The table below lists the volume per atom and net spin moment per atom of 11 crystals that contain germanium, calculated with PBE+U in VASP.

| crystal | structure | volume per atom (Å³) | net moment per atom (μB) |
|---|---|---|---|
| RbCoGeO4 | P2_1 | 17.42 | 0.000 |
| Eu2Zn15Ge2 | R-3m | 17.36 | 0.000 |
| SrNi2Ge2O8 | P-3c1 | 15.61 | 0.000 |
| Cr4GeO7 | P6_3 | 11.49 | 0.001 |
| Ni5Ag2Ge4O14 | P-1 | 13.04 | 0.080 |
| MnCo3Ge2O8 | Imma | 11.06 | 0.143 |
| CoAg2Ge2O6 | Fdd2 | 15.04 | 0.273 |
| Cd2FeGe2O7 | P-42_1m | 14.21 | 0.335 |
| GdNi9Ge2 | I4_1/amd | 12.79 | 0.582 |
| Eu2ZnGe2O7 | P-42_1m | 15.37 | 1.167 |
| Eu2LuGe3 | Fddd | 26.14 | 2.385 |

At the top of the volume per atom range sits Eu2LuGe3 with 26.14 Å³. At the bottom is MnCo3Ge2O8 with 11.06 Å³. Volume per atom and net spin moment per atom do not appear to be related in any clear way here. For the 3 entries that contain europium, the mean volume per atom comes to 19.62 Å³. For the rest it is 13.83 Å³. SrNi2Ge2O8 and Eu2ZnGe2O7 have nearly the same volume per atom (15.61 Å³ and 15.37 Å³) but clearly different net spin moments per atom (0.000 μB and 1.167 μB). Not all of these crystals are known to be makeable. Calculations of this kind do not settle the question, and some exist only on paper.